# Crystals of space group Amm2: mean nearest-neighbour distance and density

For 15 crystals of space group Amm2, the mean nearest-neighbour distance and density were calculated with PET-MAD-S 1.6+D3(BJ) in UPET, and the results are collected below. The column with the mean atomic mass comes from the formula of each crystal, not from the calculations.

| crystal | mean nearest-neighbour distance (Å) | density (g/cm³) | mean atomic mass (u) |
|---|---|---|---|
| AlIn3Sb3P | 2.6049 | 5.204 | 95.96 |
| Mg4Te2SeS | 2.5755 | 3.404 | 57.93 |
| ZrHf2SiSe8 | 2.5216 | 6.035 | 92.34 |
| HfCd2Cu4SnS8 | 2.3359 | 5.171 | 64.54 |
| Li5PS4Cl2 | 2.2115 | 2.046 | 22.07 |
| PbZrO3 | 2.0960 | 7.936 | 69.28 |
| Zr3HfO8 | 2.0655 | 7.202 | 48.35 |
| KHf2AsO6 | 2.0426 | 6.835 | 56.70 |
| Hf3SnO8 | 2.0375 | 9.727 | 65.18 |
| MgZn3O4 | 1.9605 | 5.056 | 35.56 |
| Ga3AlN4 | 1.9123 | 5.495 | 36.52 |
| SiPbO3 | 1.8066 | 7.476 | 56.66 |
| AlGaB2N4 | 1.6882 | 4.450 | 21.79 |
| AlB3N4 | 1.5961 | 3.444 | 14.43 |
| AlGa2B3N6 | 1.5613 | 3.320 | 23.57 |

The mean nearest-neighbour distance ranges from 1.5613 Å for AlGa2B3N6 up to 2.6049 Å for AlIn3Sb3P. The mean atomic mass and the mean nearest-neighbour distance largely go together: a higher mean atomic mass usually comes with a larger mean nearest-neighbour distance. Not every pair fits, however. Compared with Li5PS4Cl2, SiPbO3 has the higher mean atomic mass, 56.66 u against 22.07 u, and still its mean nearest-neighbour distance of 1.8066 Å is smaller than the 2.2115 Å of Li5PS4Cl2. Another counterexample follows from comparing PbZrO3 with Mg4Te2SeS. Although the mean atomic mass of PbZrO3 is higher (69.28 u against 57.93 u), the mean nearest-neighbour distance of PbZrO3 is smaller, with 2.0960 Å compared with 2.5755 Å for Mg4Te2SeS.

Calculations of this kind do not tell us whether all of these crystals can actually be made, and some of them exist only on paper.